Calculated density of states near the Fermi level, change in volume per atom and distance to the site's neighbours of point defects in crystals that contain zinc

For 12 point defects in crystals that contain zinc, the following table gives the density of states near the Fermi level, change in volume per atom and distance to the site's neighbours. All values were calculated with PBE, using VASP.

```
crystal    crystal structure                                                               defect  DOS within 0.4 eV of the Fermi level (states/eV per atom)  change in volume (%)  mean distance to neighbours (Å)
SrZnPdSi2              I-4m2                                           Cu-doped, cell of 25 atoms                                                       0.35                -0.587                            2.455
ZnIr2Si2               P-3m1                                                             16.7% Ge                                                       0.32                 0.419                            2.534
Zn2Pt           antifluorite                                           Au-doped, cell of 24 atoms                                                       0.32                 1.096                            2.673
MgZn                P6_3/mmc                                                             16.7% Al                                                       0.35                 1.786                            2.723
ZnAl4Pd                 I222  In-doped, −1.2% biaxial strain in the (100) plane, cell of 24 atoms                                                       0.34                 1.670                            2.751
LiZn                   Fd-3m                                           Cd-doped, cell of 32 atoms                                                       0.32                 1.976                            2.765
ZnPt6Sn               P4/mmm                                           Al-doped, cell of 32 atoms                                                       0.61                -0.108                            2.787
ZnAl2                  P-3m1                     12.5% Ga, −3% biaxial strain in the (0001) plane                                                       0.32                 0.423                            2.817
ZnAl3             Cu3Au type                                           Cd-doped, cell of 32 atoms                                                       0.39                 1.384                            2.914
YZn4Au                P6/mmm                                                             16.7% Ag                                                       0.41                 0.278                            2.958
ZnAl                    R-3m                                           Pb-doped, cell of 32 atoms                                                       0.32                 4.546                            3.042
YZn5                  P6/mmm                                                               25% Lu                                                       0.33                -0.624                            3.267
```

No crystal in the table exceeds YZn5 with 25% Lu in distance to the site's neighbours, which reaches 3.267 Å there, and none falls below Cu-doped SrZnPdSi2, at 2.455 Å. There is no obvious connection here between density of states near the Fermi level and distance to the site's neighbours.